Films that contain molybdenum: calculated surface energy, work function and density of states near the Fermi level

The table lists surface energy, work function and density of states near the Fermi level for 6 films that contain molybdenum. All values were calculated with PBEsol in VASP.

```
crystal,crystal structure,film,surface energy (J/m²),work function (eV),DOS within 0.2 eV of the Fermi level (states/eV per atom)
W2MoSi6(110),I4/mmm,9.1 Å,2.5,4.39,0.5
Fe3Mo(0001),P6_3/mmc,6.1 Å,3.0,5.19,1.4
CrMo(010),Cmmm,10.7 Å,3.0,4.66,1.0
TaWMo3(010),Cm,4.5 Å,3.1,4.55,1.1
Pt2Mo(010),Immm,9.8 Å,3.1,5.01,0.9
Ta2WMo2(100),C2/m,19.4 Å,3.2,4.06,0.6
```

Crystals with a higher density of states near the Fermi level mostly have a larger work function as well. The tendency does not hold for TaWMo3(010) and Pt2Mo(010). TaWMo3(010) has a higher density of states near the Fermi level (1.1 states/eV per atom vs. 0.9 states/eV per atom). Its work function is nonetheless smaller (4.55 eV vs. 5.01 eV). Of all entries, Fe3Mo(0001) has the largest work function (5.19 eV). Ta2WMo2(100) has the smallest (4.06 eV). The 3 crystals that contain tungsten have a mean work function of 4.33 eV. The others average 4.95 eV.